For 12 crystals of four elements, the formation energy and minimum direct gap were calculated with PBEsol in VASP. The results are given below.

```
crystal               formation energy (eV/atom)  minimum direct gap (eV)
InSbAsN (R3m)                             0.3034                     0.20
Mg2Zn3Cd3O8 (P3m1)                       −1.5818                     0.28
GaAgTeS (I2_12_12_1)                     −0.3366                     0.51
LuAlGa2Se6 (R3)                          −0.8072                     0.56
LaScZnO4 (I4mm)                          −2.6387                     1.46
TiAg4Se2S2 (P-42_1m)                     −0.4299                     1.53
Ti2SnPb3O9 (P4/mmm)                      −2.0801                     1.72
LaYV2O8 (I-4m2)                          −3.1101                     2.98
Na2WSnO6 (R-3)                           −2.0241                     3.05
Zn2SiH2O5 (Imm2)                         −1.7946                     3.35
Lu2AsPO8 (I-4m2)                         −2.8413                     4.19
Ca2ScPO6 (I4/m)                          −3.0104                     4.21
```

There is an inverse tendency: where the formation energy is higher, the minimum direct gap is usually smaller. Compare Zn2SiH2O5 and LaScZnO4: the formation energy is −1.7946 eV/atom for Zn2SiH2O5 and −2.6387 eV/atom for LaScZnO4, so Zn2SiH2O5 has the higher formation energy. Its minimum direct gap is nevertheless larger, at 3.35 eV against 1.46 eV. The tendency also fails for TiAg4Se2S2 relative to Mg2Zn3Cd3O8. The formation energy of TiAg4Se2S2 is higher (−0.4299 eV/atom compared with −1.5818 eV/atom), whereas its minimum direct gap is larger, with 1.53 eV compared with 0.28 eV.

Whether each of these crystals can actually be made is not shown by such calculations, and some exist only on paper.